Here I collect 12 crystals that contain manganese and give their maximum atomic spin moment and formation energy, each calculated with r2SCAN+rVV10 using the unnamed plane-wave code.

| crystal | structure | max. spin moment of an atom (μB) | formation energy (eV/atom) |
|---|---|---|---|
| Mn3Cd2Re3Ge4 | Cmmm | 3.58 | 0.16 |
| MnAg2Sn | Heusler | 4.24 | 0.06 |
| Mn6AlNi | Pm-3 | 3.65 | 0.05 |
| MnGeTe3 | R-3 | 4.24 | -0.28 |
| MnNi2Sn | Heusler | 3.82 | -0.28 |
| MnB | I4_1/amd | 2.31 | -0.51 |
| VMnSn2Se8 | P-1 | 3.50 | -0.55 |
| MgMnTe2 | P-4m2 | 4.36 | -0.79 |
| MnIn2F4 | I4/mmm | 4.20 | -2.20 |
| MnCrAl2Cl4O4 | Fmm2 | 3.30 | -2.30 |
| MnWO4 | P2/c | 4.26 | -2.35 |
| La2MnZnO6 | R-3 | 2.61 | -2.98 |

I find the largest maximum atomic spin moment for MgMnTe2, 4.36 μB, and the smallest for MnB, 2.31 μB. Knowing the maximum atomic spin moment of a crystal in this table tells me little about its formation energy. In maximum atomic spin moment, MnAg2Sn and MnWO4 are nearly twins (4.24 μB and 4.26 μB). In formation energy they are not, with 0.06 eV/atom for MnAg2Sn and -2.35 eV/atom for MnWO4.